This table holds calculated values, not measured ones: the densities of states near the Fermi level of 9 crystals that contain niobium, obtained with r2SCAN in VASP. Before these calculations, I relaxed the crystal structures with PBE. The column for mean atomic mass needs no calculation. It follows from the formula of each crystal.

| crystal | mean atomic mass (u) | DOS within 0.2 eV of the Fermi level (states/eV per atom) |
|---|---|---|
| Ca2TiNbO6 (P4/mmm) | 31.69 | 0.2 |
| Nb2Mo2CN3 (P3m1) | 53.97 | 0.3 |
| HfNb4C2N3 (R-3m) | 61.62 | 0.4 |
| Ba2NbBiO6 (P4/mmm) | 67.25 | 0.1 |
| Hf2Nb2MoN5 (I4mm) | 70.88 | 0.4 |
| TaNb2P3 (P-3m1) | 76.61 | 0.7 |
| Ta2NbC3 (P-6) | 81.81 | 0.6 |
| NbMo2 (Fmmm) | 94.94 | 0.5 |
| TaNbW (P3m1) | 152.57 | 0.9 |

The density of states near the Fermi level ranges from 0.1 states/eV per atom for Ba2NbBiO6 to 0.9 states/eV per atom for TaNbW. As a tendency, the density of states near the Fermi level and the mean atomic mass rise together in this table. The tendency does not hold for Nb2Mo2CN3 and Ba2NbBiO6. The density of states near the Fermi level of Nb2Mo2CN3 is 0.3 states/eV per atom and that of Ba2NbBiO6 is 0.1 states/eV per atom, but the mean atomic mass of Nb2Mo2CN3, 53.97 u, is lower than the 67.25 u of Ba2NbBiO6. Another case I want to point out involves TaNb2P3 and NbMo2. I obtain a density of states near the Fermi level of 0.7 states/eV per atom for TaNb2P3 and 0.5 states/eV per atom for NbMo2, so TaNb2P3 has the higher density of states near the Fermi level. The mean atomic mass of TaNb2P3, however, is lower, with 76.61 u for TaNb2P3 against 94.94 u for NbMo2. Averaged over the 3 crystals that contain tantalum, the density of states near the Fermi level is 0.7 states/eV per atom, compared with 0.3 states/eV per atom for the remaining crystals.